**Table of longitudinal speed of sound, elastic constant C11 and elastic constant C33 for crystals of two elements**

Below are 13 crystals of two elements with their longitudinal speed of sound, elastic constant C11 and elastic constant C33, all computed with r2SCAN+rVV10 using VASP.

| crystal | longitudinal speed of sound (km/s) | C11 (GPa) | C33 (GPa) |
|---|---|---|---|
| Tl2Te5 (I4/m) | 2.37 | 41 | 50 |
| ScTe (NiAs type) | 4.64 | 100 | 117 |
| InP (wurtzite) | 4.93 | 119 | 139 |
| Si7Pb (I-42m) | 6.46 | 141 | 141 |
| Si7Sn (I-42m) | 7.48 | 151 | 150 |
| Ag3Pd (P-6m2) | 4.11 | 198 | 210 |
| Au3Pd (P-6m2) | 3.51 | 236 | 224 |
| WO3 (P4/nmm) | 6.73 | 359 | 217 |
| CrSi2 (P6_422) | 9.43 | 462 | 464 |
| NbB2 (P6/mmm) | 9.16 | 604 | 444 |
| MoB2 (P6/mmm) | 8.52 | 622 | 399 |
| HfB2 (P6/mmm) | 7.35 | 634 | 473 |
| VB2 (P6/mmm) | 11.16 | 727 | 520 |

VB2 has the highest elastic constant C11 in the table (727 GPa), and Tl2Te5 has the lowest elastic constant C11 (41 GPa). Crystals with a higher elastic constant C33 tend to have a higher elastic constant C11.

An exception: CrSi2 has a higher elastic constant C33 than MoB2 (464 GPa against 399 GPa), yet its elastic constant C11 is lower (462 GPa against 622 GPa). If the table is split, the 4 crystals that contain boron come to a mean elastic constant C11 of 647 GPa, the rest to 201 GPa.